### Poisson's ratio, mean nearest-neighbour distance and transverse speed of sound for crystals with the bcc structure

For each of 7 crystals with the bcc structure, the table gives Poisson's ratio, mean nearest-neighbour distance and transverse speed of sound. These are r2SCAN results obtained with VASP.

\begin{tabular}{lrrr}
\hline
crystal & Poisson's ratio & mean nearest-neighbour distance (Å) & transverse speed of sound (km/s) \\
\hline
As & 0.341 & 2.8959 & 2.175 \\
W & 0.292 & 2.7328 & 2.868 \\
Fe & 0.341 & 2.4772 & 2.863 \\
Sb & 0.320 & 3.2675 & 1.876 \\
Ba & 0.206 & 4.3829 & 1.321 \\
Co & 0.283 & 2.4237 & 3.417 \\
Ti & 0.439 & 2.8164 & 1.716 \\
\hline
\end{tabular}

- The table shows a tendency toward a lower transverse speed of sound in crystals with a larger mean nearest-neighbour distance.
- One exception: As, with mean nearest-neighbour distance 2.8959 Å, has a transverse speed of sound of 2.175 km/s, while Ti, with mean nearest-neighbour distance 2.8164 Å, has 1.716 km/s. So As has the larger mean nearest-neighbour distance but its transverse speed of sound is higher.
- The largest mean nearest-neighbour distance belongs to Ba, at 4.3829 Å. The smallest belongs to Co, at 2.4237 Å.